Table of mean nearest-neighbour distance, band gap, electron affinity and ionisation energy for films with (100) faces that contain sulfur

For each of 8 films with (100) faces that contain sulfur, the table gives mean nearest-neighbour distance, band gap, electron affinity and ionisation energy. Values are results of PBEsol calculations carried out with GPAW.

\begin{tabular}{lrrrrrr}
\hline
crystal & crystal structure & film & mean nearest-neighbour distance (Å) & band gap (eV) & electron affinity (eV) & ionisation energy (eV) \\
\hline
AlGaS3(100) & C2/m & 7.6 Å & 2.28 & 0.72 & 5.5 & 6.211 \\
MgCd2S3(100) & Pmn2\_1 & 8.2 Å & 2.43 & 2.13 & 4.0 & 6.174 \\
Zn5SeS4(100) & Imm2 & 7.7 Å & 2.28 & 2.35 & 3.6 & 5.980 \\
Zn2CdSeS2(100) & I-4m2 & 9.9 Å & 2.35 & 1.71 & 4.1 & 5.774 \\
TlS(100) & I4/mcm & 3.8 Å & 2.70 & 0.98 & 4.5 & 5.447 \\
Cd2PbS3(100) & Imm2 & 8.4 Å & 2.53 & 1.74 & 3.4 & 5.107 \\
In2TeS(100) & Pmn2\_1 & 6.3 Å & 2.60 & 0.18 & 4.8 & 4.983 \\
GePbSeS(100) & Pmn2\_1 & 8.1 Å & 2.58 & 0.84 & 3.8 & 4.654 \\
\hline
\end{tabular}

In general, the mean nearest-neighbour distance is smaller where the ionisation energy is higher. The relation is a tendency, not a rule. TlS(100) and GePbSeS(100) do not follow this tendency. TlS(100) has the higher ionisation energy (5.447 eV against 4.654 eV), but its mean nearest-neighbour distance (2.70 Å) is larger than that of GePbSeS(100) (2.58 Å).